# Crystals that contain tin: calculated Fermi velocity, density of states near the Fermi level and volume per atom

This table covers 7 crystals that contain tin. The columns give Fermi velocity, density of states near the Fermi level and volume per atom, calculated with PBEsol using CP2K.

```
crystal     structure  mean Fermi velocity (×10⁵ m/s)  DOS within 0.2 eV of the Fermi level (states/eV per atom)  volume per atom (Å³)
Ag3Sn      Cu3Au type                            11.8                                                      0.296                  18.7
Li2AgSn       Heusler                            11.1                                                      0.281                  16.9
InNiSn   half-Heusler                             8.8                                                      0.393                  19.9
SnC           WC type                             8.3                                                      0.481                  15.3
BaCdSn2          Amm2                             6.0                                                      0.455                  34.7
TiPd2Sn       Heusler                             3.4                                                      0.621                  16.7
TiSn        NiAs type                             2.7                                                      0.714                  22.1
```

Between the Fermi velocity and the volume per atom, this table shows no clear connection. For the volume per atom, SnC marks the low end of the table and BaCdSn2 the high end.